Below are calculated values of the electron affinity and ionisation energy for 11 films that contain oxygen. The method is PBEsol, and the program is VASP.

```
crystal           crystal structure    film  electron affinity (eV)  ionisation energy (eV)
RbAuO2(100)                    Cmcm   4.7 Å                    1.66                     3.2
TiO2(10-11)                  P3_221   7.8 Å                    4.50                     7.9
TiGeO4(001)                 P-42_1m  17.6 Å                    4.29                     5.8
Lu2O3(0001)                   P-3m1  11.4 Å                    2.93                     6.5
AlInCu2O4(11-20)              P-3m1   7.7 Å                    4.17                     4.6
SrCa4O5(010)                   C2/m   6.8 Å                    1.33                     3.6
SrYCoO4(100)                   I4mm   3.7 Å                    3.03                     3.2
MgCdO2(10-10)                  R-3m   5.4 Å                    3.84                     4.1
LiGaPb2O6(10-10)              P-31m  14.0 Å                    6.15                     6.4
Ga2O3(0001)                    R-3c  13.5 Å                    4.15                     6.9
HfTiO4(010)                      Pc   9.4 Å                    4.69                     7.6
```

In most cases, a larger electron affinity goes with a higher ionisation energy. AlInCu2O4(11-20) does not fit the pattern when set beside Lu2O3(0001). Its electron affinity is larger (4.17 eV against 2.93 eV). Its ionisation energy is lower (4.6 eV against 6.5 eV). AlInCu2O4(11-20) and Ga2O3(0001) are close in electron affinity (4.17 eV, 4.15 eV). They differ clearly in ionisation energy (4.6 eV, 6.9 eV).